This table holds work function, surface energy and density of states near the Fermi level of 10 films that contain aluminium. Each value is an r2SCAN result from VASP 6.6.1.

```
crystal,crystal structure,film,work function (eV),surface energy (J/m²),DOS within 0.2 eV of the Fermi level (states/eV per atom)
ThAlRh(10-10),P-62m,18.4 Å,2.839,1.54,0.6
Ti2AlCu(110),Pmmm,4.6 Å,4.596,1.85,1.2
Al3Ru4Mo(100),I4/mmm,4.2 Å,4.777,2.60,1.1
Al2Pt(110),antifluorite,8.3 Å,4.521,1.48,0.4
Al5Mo(10-10),P6_322,8.5 Å,4.129,2.09,0.5
AlPt(110),CsCl type,8.6 Å,4.785,1.06,0.4
Hf2Al3(100),Fdd2,4.7 Å,4.410,1.89,0.7
NbAlRu2(110),P4/mmm,8.7 Å,4.563,2.42,0.5
Al4Ni5Cu(101),P4/mmm,11.3 Å,4.265,2.47,0.5
Lu2AlGaB8(010),Amm2,13.8 Å,4.230,2.83,0.3
```

AlPt(110) has the largest work function in the table, 4.785 eV. ThAlRh(10-10) has the smallest, 2.839 eV. Here the surface energy varies without a clear connection to the work function.